The table below lists the minimum direct gaps of 7 crystals of space group C2/m, which I calculated with WC in ABINIT. The structures were relaxed beforehand with r2SCAN, not with the method used here. The mean atomic mass column comes straight from the formula, not from the calculations.

```
crystal	minimum direct gap (eV)	mean atomic mass (u)
LiN3	4.126	12
NaN3	4.446	16
Si3SnO8	3.390	28
V2ZnO6	2.271	29
V2Zn2O7	2.240	31
LuGaO3	3.140	59
HfPtSn2Se8	0.233	104
```

Of all entries, NaN3 comes out with the largest minimum direct gap (4.446 eV). The smallest minimum direct gap is that of HfPtSn2Se8, at 0.233 eV. Sorting by minimum direct gap roughly reverses the order by mean atomic mass, since larger minimum direct gaps tend to come with lower mean atomic masses. I note NaN3 against LiN3 as an exception: the minimum direct gap is 4.446 eV vs. 4.126 eV, so the minimum direct gap of NaN3 is larger, while its mean atomic mass, 16 u, is higher than the 12 u I get for LiN3.